Crystals with the rock-salt structure, with calculated lattice parameter a, shear modulus and Debye temperature

For 17 crystals with the rock-salt structure we calculated the lattice parameter a, shear modulus and Debye temperature with AM05, using SIESTA, and collected the results in the table below.

```
crystal  a (Å)  shear modulus (GPa)  elastic Debye temperature (K)
MgO       4.25                  124                            920
MoC       4.33                  174                            681
PbSe      6.16                   29                            202
VN        4.08                  172                            846
TiC       4.29                  196                            956
BaO       5.54                   41                            312
PbO       5.22                   40                            252
HfC       4.60                  194                            554
YSb       6.12                   39                            272
NbN       4.39                  138                            615
YS        5.47                   47                            378
LiH       4.02                   46                           1208
ZrC       4.67                  173                            714
PbS       5.96                   32                            228
YAs       5.76                   56                            359
SnTe      6.34                   31                            228
TaB       4.55                  177                            525
```

Of the crystals listed, SnTe has the largest lattice parameter a (6.34 Å) and LiH the smallest (4.02 Å). Across the table, a larger lattice parameter a tends to go with a lower Debye temperature. Compare YAs with PbO. Although YAs has the larger lattice parameter a (5.76 Å, against 5.22 Å), its Debye temperature of 359 K is higher than the 252 K of PbO. Down one group of the periodic table, with everything else unchanged, the lattice parameter a does not follow a single direction: TiC 4.29 Å, ZrC 4.67 Å, HfC 4.60 Å.